The table below gives the mean nearest-neighbour distance and band gap of 8 crystals that contain gallium, calculated with rVV10 in VASP.

| crystal | structure | mean nearest-neighbour distance (Å) | band gap (eV) |
|---|---|---|---|
| AlGa2N3 | R3 | 1.937 | 2.202 |
| GaN | zinc blende | 1.983 | 1.300 |
| GaB2N3 | R32 | 1.546 | 0.363 |
| GaInSeS | P-6m2 | 2.548 | 0.223 |
| AlGaIn2Te4 | I-42m | 2.878 | 0.000 |
| TiGaS2Br2 | Pmm2 | 2.528 | 0.000 |
| Ga2PN | P-6m2 | 2.128 | 0.000 |
| GaBAs2 | P-6m2 | 2.212 | 0.000 |

For the 4 crystals that contain nitrogen, the band gap averages 0.966 eV. The remaining entries average 0.056 eV. There is a general tendency for a larger mean nearest-neighbour distance to be accompanied by a smaller band gap. One departure from the tendency involves GaInSeS and Ga2PN. Although GaInSeS has the larger mean nearest-neighbour distance of the two, at 2.548 Å against 2.128 Å, its band gap of 0.223 eV is larger than the 0.000 eV of Ga2PN.